Calculated elastic constant C12, mean nearest-neighbour distance and elastic constant C11 of crystals that contain tin

For 9 crystals that contain tin, the elastic constant C12, mean nearest-neighbour distance and elastic constant C11 given below were calculated at the MACE-MPA-0 level using MACE 0.3.16.

<table>
<tr><th>crystal</th><th>structure</th><th>C12 (GPa)</th><th>mean nearest-neighbour distance (Å)</th><th>C11 (GPa)</th></tr>
<tr><td>Sn4Te3S5</td><td>R3m</td><td>22.23</td><td>2.7008</td><td>53</td></tr>
<tr><td>Li2ZnSnS4</td><td>I-4</td><td>25.74</td><td>2.3934</td><td>54</td></tr>
<tr><td>InAu2Sn2Sb</td><td>P-4m2</td><td>63.89</td><td>2.9339</td><td>78</td></tr>
<tr><td>LaIn2Sn</td><td>P4/mmm</td><td>39.31</td><td>3.3369</td><td>82</td></tr>
<tr><td>MgSnTeS</td><td>P4/mmm</td><td>43.96</td><td>2.9135</td><td>90</td></tr>
<tr><td>Si2Ge2SnC</td><td>P3m1</td><td>64.06</td><td>2.2034</td><td>138</td></tr>
<tr><td>HfPt2Sn</td><td>Heusler</td><td>160.61</td><td>2.8835</td><td>169</td></tr>
<tr><td>Pd5Sn</td><td>R32</td><td>139.02</td><td>2.8212</td><td>204</td></tr>
<tr><td>CaSc2SnO6</td><td>R3</td><td>119.07</td><td>2.0981</td><td>257</td></tr>
</table>

As a rule, though not without exception, the crystals with a higher elastic constant C11 also show a higher elastic constant C12. The tendency does not hold for CaSc2SnO6 compared with HfPt2Sn. Although the elastic constant C11 of CaSc2SnO6 is higher, 257 GPa as opposed to 169 GPa, its elastic constant C12 of 119.07 GPa is lower than the 160.61 GPa of HfPt2Sn.